### Table of calculated formation energy, elastic constant C33, longitudinal speed of sound and elastic constant C11 for crystals that contain antimony

The table lists the calculated formation energy, elastic constant C33, longitudinal speed of sound and elastic constant C11 of 8 crystals that contain antimony. All values were obtained with MACE-MPA-0 in MACE 0.3.16.

```
crystal	structure	formation energy (eV/atom)	C33 (GPa)	longitudinal speed of sound (km/s)	C11 (GPa)
Bi5Sb3	R3m	-0.01	32	2.37	58.62
GaInSbN	R3m	0.09	103	3.71	79.56
Ni4Bi3Sb	P-6m2	-0.09	144	3.81	144.72
CoCu3Sb2	P4mm	0.07	142	4.14	134.93
Mn2NiPdSb2	R3m	-0.25	158	4.36	145.11
Ga3B2SbAs3N3	P31m	-0.01	115	4.49	125.68
SnSbO4	I-4m2	-1.55	161	5.42	224.54
Li2TaSbO6	R3	-2.34	254	6.25	227.47
```

With 0.09 eV/atom, GaInSbN has the highest formation energy of all crystals in the table, whereas the formation energy of Li2TaSbO6 is lowest, at −2.34 eV/atom. In general, a higher elastic constant C11 is accompanied by a lower formation energy. An exception to this trend is CoCu3Sb2: its elastic constant C11 is higher than that of Bi5Sb3 (134.93 GPa vs 58.62 GPa), yet its formation energy is higher (0.07 eV/atom vs −0.01 eV/atom).